The table below lists the band gap and electron affinity of 7 films that contain nitrogen, all calculated with LDA in Quantum ESPRESSO. These calculations start from structures that had already been relaxed with PBE.

```
crystal          crystal structure                   film  band gap (eV)  electron affinity (eV)
MgAl2N2(11-20)                R-3m                  9.1 Å            0.8                    3.44
YN(001)                  rock salt                  4.9 Å            0.6                    2.72
Al2GaP2N(100)                I-4m2                  7.3 Å            0.8                    4.42
GaAlN2(11-20)                 P3m1                  9.5 Å            2.2                    3.92
Al2BN3(100)                 Cmc2_1                  4.5 Å            1.8                    3.08
Ge15P2N18(0001)                  –  8 Å, P at the surface            0.9                    5.08
BN(11-20)                 wurtzite                  5.1 Å            3.8                    3.09
```

In this table the band gap and the electron affinity do not seem to be related in any clear way. The largest electron affinity in the table belongs to Ge15P2N18(0001) (5.08 eV), the smallest electron affinity to YN(001) (2.72 eV).